For 8 crystals that contain silicon, the density, minimum optical phonon frequency and maximum zone-centre phonon frequency without LO shift were computed with PET-MAD-S 1.6. The program used was UPET. The table summarises the results. The column of mean atomic masses requires no calculation of this kind, since it is determined by the formula alone.

```
crystal      structure  mean atomic mass (u)  density (g/cm³)  min. optical phonon at Γ (cm⁻¹)  max. phonon at Γ, no LO shift (cm⁻¹)
MgSi2GeN4          I-4                  26.1            3.885                               46                                911.76
SiGe              Pmna                  50.4            3.904                               81                                486.34
ZrHfSi2S8         P422                  48.5            4.340                               88                                494.23
GeSiC2            P3m1                  31.2            4.649                              137                                859.05
HfTiMoSi6           P2                  54.5            6.337                              134                                390.20
CdCuSi        P6_3/mmc                  68.0            6.640                               23                                317.83
Zr3NbSi2Ge2         Pm                  71.0            6.715                              114                                348.71
Cd3Os4Si3         C2/m                 118.2           13.101                               64                                402.58
```

Of the crystals in the table, Cd3Os4Si3 has the highest density, 13.101 g/cm³, and MgSi2GeN4 has the lowest, 3.885 g/cm³. There is a general tendency for the density to be higher where the mean atomic mass is higher. Not every crystal fits this picture. For SiGe the mean atomic mass is 50.4 u, which is higher than the 31.2 u of GeSiC2, but for GeSiC2 the density is 4.649 g/cm³, and that of SiGe, 3.904 g/cm³, is lower. Although the atoms of SiGe are heavier on average than those of GeSiC2, SiGe has the lower density. This follows from the volumes per atom, 21.4 Å³ for SiGe and 11.1 Å³ for GeSiC2. Density equals mean atomic mass divided by volume per atom, and here the larger volume outweighs the larger mass.